For 13 crystals of space group Pm-3m, we calculated the shortest interatomic distances with PBE in the unnamed code, and the results are collected below. No calculation is needed for the mean atomic mass, which is fixed by the chemical formula.

| crystal | shortest distance (Å) | mean atomic mass (u) |
|---|---|---|
| Ba3PtC | 2.755 | 123.8 |
| Cs3AuS | 3.339 | 125.6 |
| Cr | 2.341 | 52.0 |
| W3N4 | 2.108 | 86.8 |
| Ag | 2.751 | 107.9 |
| Cu3N | 1.913 | 51.2 |
| Fe4N | 1.893 | 47.5 |
| Mo | 2.601 | 96.0 |
| LaB6 | 1.660 | 29.1 |
| Pd | 2.615 | 106.4 |
| Mg3PbO | 2.217 | 59.2 |
| CaB6 | 1.674 | 15.0 |
| Ru | 2.512 | 101.1 |

On the whole, crystals with a higher mean atomic mass also have a larger shortest interatomic distance, though the trend is not strict. One exception is W3N4 against Cr: W3N4 has the higher mean atomic mass (86.8 u against 52.0 u), yet its shortest interatomic distance is smaller, at 2.108 Å compared with 2.341 Å. Cs3AuS has the largest shortest interatomic distance in the table, at 3.339 Å, while LaB6 has the smallest shortest interatomic distance, at 1.660 Å.